Calculated volume per atom, band gap on the k-point mesh, maximum atomic spin moment and formation energy of crystals that contain rubidium

The table below lists the volume per atom, band gap on the k-point mesh, maximum atomic spin moment and formation energy of 11 crystals that contain rubidium, as calculated with PBE+U in VASP 6.6.1. Zero stands for any gap under 0.1 eV.

| crystal | volume per atom (Å³) | gap on the k-point mesh (eV) | max. spin moment of an atom (μB) | formation energy (eV/atom) |
|---|---|---|---|---|
| Rb2KNi2O4 (Cmcm) | 18.2 | 1.49 | 1.1 | -1.277 |
| RbCoAs3O9 (P1) | 16.1 | 1.73 | 2.8 | -1.711 |
| Rb3CoNiO4 (Cmcm) | 18.5 | 1.99 | 1.8 | -1.390 |
| RbZnCrF6 (Imma) | 16.0 | 3.20 | 2.9 | -2.954 |
| Cs2RbFeO3 (P2_13) | 27.6 | 1.35 | 4.1 | -1.487 |
| Rb2CoNi3F10 (P-1) | 15.4 | 2.46 | 2.8 | -2.475 |
| Cs2RbVF6 (P-1) | 20.9 | 2.63 | 1.9 | -3.177 |
| Rb4Mn2NiO6 (C2/m) | 19.9 | 1.81 | 3.8 | -1.656 |
| RbZnNiF6 (Imma) | 15.5 | 1.49 | 2.3 | -2.452 |
| RbAlCoF6 (Imma) | 14.8 | 3.43 | 2.8 | -3.245 |
| Rb2Fe6O7 (Pnnm) | 14.6 | 1.47 | 3.7 | -1.461 |

As a rule, the crystals with the larger band gap on the k-point mesh are those with the lower formation energy. Rb3CoNiO4 and RbZnNiF6 run against this tendency. Although Rb3CoNiO4 has the larger band gap on the k-point mesh (1.99 eV, compared with 1.49 eV for RbZnNiF6), its formation energy of -1.390 eV/atom is higher than the -2.452 eV/atom of RbZnNiF6. For the 6 crystals that contain oxygen, the mean band gap on the k-point mesh is 1.64 eV. For the remaining crystals it is 2.64 eV. A similar band gap on the k-point mesh does not imply a similar formation energy: RbZnNiF6 and Rb2Fe6O7, at 1.49 eV and 1.47 eV, have a formation energy of -2.452 eV/atom and -1.461 eV/atom respectively. In this set, the band gap on the k-point mesh is largest for RbAlCoF6 and smallest for Cs2RbFeO3, with values of 3.43 eV and 1.35 eV.